Crystals of two elements compared by Drude plasma energy and c-axis product of resistivity and mean free path

We calculated the Drude plasma energy and c-axis product of resistivity and mean free path of 16 crystals of two elements with PBEsol. The calculations used FLEUR MaX-R8.1. The table gives the results. Before these calculations, all structures had been relaxed with PBE. The mean atomic mass follows directly from the composition. It is not computed.

```
crystal  structure  Drude plasma energy (eV)  c-axis product of resistivity and mean free path (×10⁻¹⁶ Ω m²)  mean atomic mass (u)
ZrH2        I4/mmm                     3.617                                                          18.204                    31
LiPt       WC type                     6.704                                                          32.060                   101
AuPt        P4/mmm                     6.686                                                           9.168                   196
PdIr        P4/mmm                     7.437                                                           4.893                   149
IrRu       WC type                     7.913                                                           4.884                   147
AlAg       WC type                     6.899                                                          11.850                    67
PdRh        P4/mmm                     7.450                                                           3.887                   105
RuRe       WC type                     7.418                                                           5.104                   144
NbN        WC type                     1.567                                                          78.789                    53
NbP        WC type                     2.166                                                          32.556                    62
NbIr        P4/mmm                     7.691                                                           6.269                   143
AgAu        P4/mmm                     8.298                                                          10.406                   152
LiIr       WC type                     6.968                                                         864.940                   100
NbRh        P4/mmm                     7.465                                                           5.687                    98
AlCu       WC type                     6.298                                                          12.437                    45
HfH2        I4/mmm                     3.930                                                          17.875                    60
```

Crystals with a higher Drude plasma energy tend to have a smaller c-axis product of resistivity and mean free path. Compare AgAu with PdIr. The Drude plasma energy of AgAu is higher, at 8.298 eV against 7.437 eV. But its c-axis product of resistivity and mean free path is larger, at 10.406 ×10⁻¹⁶ Ω m² against 4.893 ×10⁻¹⁶ Ω m².

Likewise, LiIr has a higher Drude plasma energy than HfH2 (6.968 eV vs. 3.930 eV) but a larger c-axis product of resistivity and mean free path (864.940 ×10⁻¹⁶ Ω m² vs. 17.875 ×10⁻¹⁶ Ω m²). On average, the Drude plasma energy is 4.722 eV for the 4 crystals that contain niobium. For the rest, it is 6.635 eV.